Calculations with HSE06 in the unnamed code gave the density of states near the Fermi level, Fermi velocity and mean nearest-neighbour distance of 7 crystals of space group I4/mmm. These values are collected in the table. The column of mean atomic mass is not output of the calculations. It is taken from the formula.

```
crystal  DOS within 0.2 eV of the Fermi level (states/eV per atom)  mean atomic mass (u)  mean Fermi velocity (×10⁵ m/s)  mean nearest-neighbour distance (Å)
AuPt3                                                        0.972                   196                             4.1                                2.808
AgPt3                                                        0.908                   173                             3.9                                2.782
Pt3Re                                                        0.492                   193                             6.8                                2.728
Ta2V                                                         1.165                   138                             4.8                                2.720
CuRh2                                                        0.892                    90                             4.1                                2.621
Cu2Pd                                                        0.183                    78                            12.0                                2.533
NiCu3                                                        0.295                    62                             8.5                                2.520
```

Where the density of states near the Fermi level is higher, the Fermi velocity is mostly lower. Check Ta2V and AgPt3 for yourself. Ta2V has the higher density of states near the Fermi level (1.165 states/eV per atom, against 0.908 states/eV per atom for AgPt3), yet its Fermi velocity (4.8 ×10⁵ m/s) is higher than that of AgPt3 (3.9 ×10⁵ m/s). 3 crystals in the table contain copper. Their mean Fermi velocity is 8.2 ×10⁵ m/s. The others average 4.9 ×10⁵ m/s.